Volume per atom and effective hole mass of crystals that contain lead

This section reports calculated volume per atom and effective hole mass for 8 crystals that contain lead. All values come from PBE calculations carried out in the unnamed code.

| crystal | volume per atom (Å³) | hole mass (mₑ) |
|---|---|---|
| InTlPb2I6 (Amm2) | 43.3 | 1.928 |
| CsPbBr3 (cubic perovskite) | 43.2 | 0.179 |
| ZnPbTe2 (R3m) | 37.9 | 0.426 |
| Zn2Pb2Te3Se (R3m) | 35.9 | 0.560 |
| CdPb2Cl6 (I4/mmm) | 28.3 | 1.990 |
| TaPb2BiO6 (Amm2) | 18.1 | 0.687 |
| HfSnPb2O6 (Pmm2) | 14.5 | 0.691 |
| ScTaPb2O6 (Amm2) | 14.2 | 0.627 |

In terms of volume per atom, InTlPb2I6 (43.3 Å³) and ScTaPb2O6 (14.2 Å³) mark the two ends of the range. Within this set, knowing the volume per atom of a crystal says little about its effective hole mass.